The table lists the gap between filled and empty levels and maximum atomic spin moment of 10 point defects in crystals that contain oxygen, calculated with LDA in SIESTA. Geometries were taken from a prior relaxation with PBE.

```
crystal    crystal structure                                          defect  gap between filled and empty levels (eV)  max. spin moment of an atom (μB)
NiN2O6                  Pa-3                       P-doped, cell of 36 atoms                                      0.99                               1.5
Si3GeO8                 Cmmm                F interstitial, cell of 25 atoms                                      0.97                               0.6
SnSiO4                  Cmmm  6.25% N, +3% biaxial strain in the (010) plane                                      0.61                               0.7
NaYC2O6                   C2                      Ga-doped, cell of 30 atoms                                      0.33                               0.5
Sc2Si2O7                C2/m                      Ga-doped, cell of 33 atoms                                      0.19                               0.4
RbKSn2O3                R-3m                    Sn vacancy, cell of 27 atoms                                      0.00                               0.0
HfGeO4                I4_1/a                      Al-doped, cell of 24 atoms                                      0.00                               0.1
Mg2ZnCdO4                 Cm      Zn vacancy (site 1 of 2), cell of 31 atoms                                      0.00                               0.5
Mg2SnO4                 Imma                      Al-doped, cell of 28 atoms                                      0.00                               0.2
AlGaO3                   R-3                      Pb-doped, cell of 40 atoms                                      0.00                               0.2
```

For the majority of entries, a larger gap between filled and empty levels is accompanied by a larger maximum atomic spin moment. The tendency does not hold for Ga-doped Sc2Si2O7 relative to the Zn vacancy in Mg2ZnCdO4: with 0.19 eV against 0.00 eV, Ga-doped Sc2Si2O7 has the larger gap between filled and empty levels, but its maximum atomic spin moment of 0.4 μB is smaller than that of the Zn vacancy in Mg2ZnCdO4, 0.5 μB. Separating the 3 crystals that contain silicon from the others gives mean gap between filled and empty levels values of 0.59 eV and 0.19 eV, respectively.